**Calculated values: lattice parameter a and band gap of crystals with the zinc-blende structure**

For 8 crystals with the zinc-blende structure, the lattice parameter a and band gap given below were calculated with PBE+rVV10L using VASP 6.6.1. The column for mean atomic mass reflects only the formula of each crystal, not any calculated property.

| crystal | a (Å) | band gap (eV) | mean atomic mass (u) |
|---|---|---|---|
| MoN | 4.636 | 0.00 | 55 |
| InAs | 6.157 | 0.00 | 95 |
| GaAs | 5.723 | 0.23 | 72 |
| SiGe | 5.599 | 0.55 | 50 |
| SiC | 4.374 | 1.33 | 20 |
| AlAs | 5.716 | 1.42 | 51 |
| GaP | 5.483 | 1.56 | 50 |
| GaN | 4.535 | 1.56 | 42 |

On the whole, the band gap falls as the mean atomic mass rises, though the trend admits exceptions. Take GaP and SiC. The mean atomic mass of GaP is higher, 50 u against 20 u, but its band gap, 1.56 eV, is larger than that of SiC, 1.33 eV. A close match in mean atomic mass between SiGe (50 u) and AlAs (51 u) does not extend to the band gap, which is 0.55 eV and 1.42 eV respectively.